### Change in volume per atom, density of states near the Fermi level and distance to the site's neighbours for a set of point defects in crystals that contain silicon

We calculated the change in volume per atom, density of states near the Fermi level and distance to the site's neighbours of 13 point defects in crystals that contain silicon. The method was PBE, and the program was VASP. The results fill the table below.

```json
[
  {"crystal": "ZrTiSi4", "crystal structure": "P2_1/m", "defect": "Ta-doped, cell of 24 atoms", "change in volume (%)": -1.706, "DOS within 0.4 eV of the Fermi level (states/eV per atom)": 0.3, "mean distance to neighbours (Å)": 2.755},
  {"crystal": "MoSi2", "crystal structure": "I4/mmm", "defect": "20% Ta", "change in volume (%)": 1.754, "DOS within 0.4 eV of the Fermi level (states/eV per atom)": 0.2, "mean distance to neighbours (Å)": 2.654},
  {"crystal": "NiPtSi2", "crystal structure": "Pmn2_1", "defect": "12.5% Pd, −3.6% biaxial strain in the (010) plane", "change in volume (%)": 0.946, "DOS within 0.4 eV of the Fermi level (states/eV per atom)": 0.3, "mean distance to neighbours (Å)": 2.649},
  {"crystal": "TiSi", "crystal structure": "Pnma", "defect": "25% Zn, +2.4% biaxial strain in the (100) plane", "change in volume (%)": 1.690, "DOS within 0.4 eV of the Fermi level (states/eV per atom)": 0.7, "mean distance to neighbours (Å)": 2.636},
  {"crystal": "Si3Ge3Sn4", "crystal structure": "Imm2", "defect": "25% Al", "change in volume (%)": -3.885, "DOS within 0.4 eV of the Fermi level (states/eV per atom)": 0.2, "mean distance to neighbours (Å)": 2.626},
  {"crystal": "LaRuSi", "crystal structure": "P4/nmm", "defect": "Ge-doped, cell of 24 atoms", "change in volume (%)": 0.451, "DOS within 0.4 eV of the Fermi level (states/eV per atom)": 0.7, "mean distance to neighbours (Å)": 2.533},
  {"crystal": "Zr3Cu4Si2", "crystal structure": "P-62m", "defect": "As-doped, cell of 27 atoms", "change in volume (%)": 0.403, "DOS within 0.4 eV of the Fermi level (states/eV per atom)": 0.4, "mean distance to neighbours (Å)": 2.532},
  {"crystal": "Si5Ge2SnC4", "crystal structure": "P3m1", "defect": "As-doped, cell of 36 atoms", "change in volume (%)": 4.617, "DOS within 0.4 eV of the Fermi level (states/eV per atom)": 0.2, "mean distance to neighbours (Å)": 2.395},
  {"crystal": "ZrHfCo4Si4", "crystal structure": "Cmmm", "defect": "25% Ge", "change in volume (%)": 2.133, "DOS within 0.4 eV of the Fermi level (states/eV per atom)": 0.6, "mean distance to neighbours (Å)": 2.324},
  {"crystal": "Si3GeC2", "crystal structure": "Imm2", "defect": "25% P", "change in volume (%)": 11.165, "DOS within 0.4 eV of the Fermi level (states/eV per atom)": 0.2, "mean distance to neighbours (Å)": 2.288},
  {"crystal": "MoSiC2", "crystal structure": "P-4m2", "defect": "Sb-doped, cell of 32 atoms", "change in volume (%)": 1.090, "DOS within 0.4 eV of the Fermi level (states/eV per atom)": 0.6, "mean distance to neighbours (Å)": 2.191},
  {"crystal": "NbSiC2", "crystal structure": "P6_3mc", "defect": "12.5% Ga", "change in volume (%)": 1.161, "DOS within 0.4 eV of the Fermi level (states/eV per atom)": 0.4, "mean distance to neighbours (Å)": 2.070},
  {"crystal": "WSiC2", "crystal structure": "P3m1", "defect": "B-doped, cell of 32 atoms", "change in volume (%)": -1.861, "DOS within 0.4 eV of the Fermi level (states/eV per atom)": 0.4, "mean distance to neighbours (Å)": 1.766}
]
```

Knowing the distance to the site's neighbours of a crystal in this table tells you little about its density of states near the Fermi level. The distance to the site's neighbours ranges from 1.766 Å for B-doped WSiC2 up to 2.755 Å for Ta-doped ZrTiSi4.